Point defects in crystals that contain niobium: density of states near the Fermi level and defect formation energy

We run r2SCAN+rVV10 calculations in the unnamed plane-wave code on 17 point defects in crystals that contain niobium and collect their density of states near the Fermi level and defect formation energy in the table below.

\begin{tabular}{lrrrr}
\hline
crystal & crystal structure & defect & DOS within 0.4 eV of the Fermi level (states/eV per atom) & defect formation energy (eV) \\
\hline
NbMoN2 & P-6m2 & Mo vacancy, cell of 35 atoms & 0.193 & -0.39 \\
TaNbCo6 & P-6m2 & H interstitial, cell of 25 atoms & 0.805 & -0.16 \\
Ta5NbN6 & Pm & Nb-on-Ta antisite (site 5 of 5), cell of 24 atoms & 0.103 & 0.03 \\
NbCuPd6 & P4/mmm & Cu-on-Pd antisite (next to 4 Cu and 8 Pd), cell of 32 atoms & 0.646 & 0.05 \\
TiNbAl6 & C2/m & H interstitial, cell of 25 atoms & 0.242 & 0.18 \\
TiTaNb2C4 & P2/m & Nb-on-Ti antisite, cell of 32 atoms & 0.324 & 0.90 \\
Nb2Si3C5 & Imm2 & Si vacancy (site 2 of 2), cell of 29 atoms & 0.300 & 1.65 \\
Hf5NbC6 & P-3m1 & C vacancy (site 1 of 3), cell of 47 atoms & 0.214 & 2.00 \\
Nb2AsC & P6\_3/mmc & As vacancy, cell of 31 atoms & 0.376 & 2.64 \\
Ta3Nb & Fm-3m & Ta vacancy (next to 8 Ta), cell of 31 atoms & 1.168 & 3.22 \\
NbMoS4 & P-6m2 & S vacancy (next to 3 Mo), cell of 23 atoms & 0.426 & 3.59 \\
TiNbCN & P-6m2 & N vacancy (next to 1 Nb and 4 Ti), cell of 35 atoms & 0.450 & 3.64 \\
TaNb4N5 & P-6m2 & Ta vacancy, cell of 39 atoms & 0.185 & 4.12 \\
NbWSe4 & P-6m2 & Se-on-W antisite, −2.4\% biaxial strain in the (0001) plane, cell of 24 atoms & 0.547 & 5.28 \\
NbFeF6 & Fm-3m & Nb vacancy, cell of 31 atoms & 0.238 & 5.94 \\
NbW2MoS8 & P-6m2 & S-on-W antisite, cell of 36 atoms & 0.276 & 6.41 \\
Hf3NbC4 & R-3m & Hf vacancy (site 2 of 2), cell of 31 atoms & 0.270 & 9.47 \\
\hline
\end{tabular}

We find no clear link between defect formation energy and density of states near the Fermi level across this table. The defect formation energy runs from -0.39 eV for the Mo vacancy in NbMoN2 up to 9.47 eV for the Hf vacancy in Hf3NbC4.